Crystals that contain oxygen and their calculated maximum atomic spin moment and density of states at the Fermi level

In a series of unnamed-code calculations with r2SCAN, the maximum atomic spin moment and density of states at the Fermi level were determined for 9 crystals that contain oxygen, and the table summarizes the outcome. The crystal structures were taken from an earlier relaxation with PBEsol. No calculation was needed for the mean atomic mass, which is obtained directly from the chemical formula.

| crystal | structure | max. spin moment of an atom (μB) | mean atomic mass (u) | DOS at the Fermi level (states/eV per atom) |
|---|---|---|---|---|
| VPb2BiO6 | P4/mmm | 0.776 | 77.03 | 0.06 |
| Ba2VSbO6 | Pm | 0.448 | 54.34 | 0.17 |
| Ba2VBiO6 | Pm | 0.386 | 63.06 | 0.20 |
| Lu2TiCoO6 | Fm-3m | 0.835 | 55.27 | 0.22 |
| Y2TiCoO6 | Fm-3m | 0.804 | 38.06 | 0.23 |
| MgFeO2 | R-3m | 3.492 | 28.04 | 0.44 |
| La2TiCoO6 | Fm-3m | 2.537 | 48.06 | 0.48 |
| MgCuO2 | R-3m | 0.657 | 29.96 | 1.01 |
| Pr2TiCdO6 | Fm-3m | 2.045 | 53.81 | 2.49 |

On the whole, the mean atomic mass is lower where the density of states at the Fermi level is higher, even if not every pair of crystals follows this pattern. One pair that departs from this trend is Pr2TiCdO6 and MgFeO2. Although the density of states at the Fermi level of Pr2TiCdO6 is higher (2.49 states/eV per atom compared with 0.44 states/eV per atom), its mean atomic mass of 53.81 u is higher than the 28.04 u found for MgFeO2.

The 3 crystals that contain vanadium have a mean density of states at the Fermi level of 0.14 states/eV per atom, while the remaining crystals average 0.81 states/eV per atom. The calculated density of states at the Fermi level reaches its largest value for Pr2TiCdO6, namely 2.49 states/eV per atom, and its smallest for VPb2BiO6, namely 0.06 states/eV per atom.